The table lists the Fermi velocity and density of states near the Fermi level of 10 crystals of two elements, as calculated with PBE in Quantum ESPRESSO 7.5. All structures had previously been relaxed using PBEsol. Values of mean atomic mass are taken from the formula and were not calculated.

| crystal | structure | mean atomic mass (u) | mean Fermi velocity (×10⁵ m/s) | DOS within 0.2 eV of the Fermi level (states/eV per atom) |
|---|---|---|---|---|
| TaC | rock salt | 96.48 | 9.843 | 0.31 |
| AlAg | R-3m | 67.43 | 10.056 | 0.32 |
| InAu | R-3m | 155.89 | 12.966 | 0.35 |
| Al2Mo | CdI2 type | 49.97 | 4.289 | 0.56 |
| ReW2 | Fmmm | 184.63 | 6.771 | 0.75 |
| WMo | R-3m | 139.90 | 6.809 | 0.76 |
| CoIr | P-3m1 | 125.58 | 3.846 | 0.97 |
| NiW2 | I4/mmm | 142.12 | 2.120 | 1.34 |
| Ni3Ag | Cmmm | 70.99 | 2.228 | 1.44 |
| TaRu | CsCl type | 141.01 | 3.483 | 1.49 |

The highest density of states near the Fermi level in the table is found for TaRu (1.49 states/eV per atom), the lowest for TaC (0.31 states/eV per atom). Where the density of states near the Fermi level is higher, the Fermi velocity is usually lower. Not all crystals follow this pattern. For InAu, the density of states near the Fermi level is 0.35 states/eV per atom and thus higher than the 0.31 states/eV per atom of TaC, while the Fermi velocity of InAu (12.966 ×10⁵ m/s) is higher than that of TaC (9.843 ×10⁵ m/s).